Calculated minimum optical phonon frequency, maximum zone-centre phonon frequency without LO shift, mean nearest-neighbour distance and minimum direct gap of crystals that contain calcium

For each of 10 crystals that contain calcium, the file records the minimum optical phonon frequency, maximum zone-centre phonon frequency without LO shift, mean nearest-neighbour distance and minimum direct gap as calculated with PBEsol using the unnamed code.

| crystal | min. optical phonon at Γ (cm⁻¹) | max. phonon at Γ, no LO shift (cm⁻¹) | mean nearest-neighbour distance (Å) | minimum direct gap (eV) |
|---|---|---|---|---|
| CaCl2 (Pnnm) | 41 | 247.4 | 2.72 | 5.36 |
| Ca2MgO3 (P-3m1) | 162 | 555.4 | 2.28 | 4.37 |
| BaCaZr2O6 (Amm2) | -96 | 765.5 | 2.14 | 3.67 |
| SrCaTiPbO6 (I-4) | -137 | 737.7 | 2.08 | 1.82 |
| Ca2ZrTiO6 (P4/mcc) | -201 | 881.5 | 2.06 | 2.83 |
| SrCaTi2O6 (I-42m) | -88 | 816.6 | 2.06 | 2.25 |
| CaGeO3 (R-3) | 186 | 679.3 | 1.97 | 4.31 |
| Ca2ZrGeO6 (Amm2) | 57 | 813.2 | 1.96 | 3.23 |
| CaTi2SnO6 (P4mm) | -45 | 863.3 | 1.95 | 2.47 |
| SrCaO4 (I422) | 162 | 875.1 | 1.83 | 3.05 |

At 2.72 Å, the mean nearest-neighbour distance of CaCl2 is the largest in the table, whereas that of SrCaO4, at 1.83 Å, is the smallest. Crystals with a higher maximum zone-centre phonon frequency without LO shift generally have a smaller mean nearest-neighbour distance, although the pattern is not without exceptions. Ca2ZrTiO6 and Ca2ZrGeO6 go against this tendency. The maximum zone-centre phonon frequency without LO shift of Ca2ZrTiO6 is higher (881.5 cm⁻¹ compared with 813.2 cm⁻¹), but its mean nearest-neighbour distance, at 2.06 Å, is larger than the 1.96 Å of Ca2ZrGeO6. In the phonon frequency table, a negative entry stands for an imaginary frequency. Such a frequency means that the structure is unstable in the form given.